The table lists the minimum direct gap and volume per atom of 12 crystals of three elements, which we calculate with r2SCAN in the unnamed plane-wave code.

| crystal | structure | minimum direct gap (eV) | volume per atom (Å³) |
|---|---|---|---|
| CuAgI2 | P3m1 | 1.5 | 31.05 |
| Pb3Se2S | Immm | 0.7 | 28.53 |
| MgCd2Se3 | Cmc2_1 | 1.8 | 27.97 |
| CsAg3S2 | C2/m | 0.8 | 24.45 |
| Hf2TiO6 | C222 | 4.9 | 22.82 |
| CdSnO2 | P4mm | 1.3 | 17.29 |
| MgCd3O4 | P3m1 | 0.5 | 15.20 |
| ZnCd2O3 | Imm2 | 0.2 | 14.62 |
| LaScO3 | Pnma | 4.5 | 13.32 |
| Si3Ge3N8 | P-6 | 3.8 | 11.31 |
| Al2CO | P-6m2 | 2.5 | 10.43 |
| WSi3O8 | Immm | 0.3 | 8.70 |

ZnCd2O3 gives the smallest minimum direct gap we find in this table, 0.2 eV, while Hf2TiO6 gives the largest minimum direct gap, 4.9 eV. Sorting by volume per atom leaves the minimum direct gap without a clear pattern.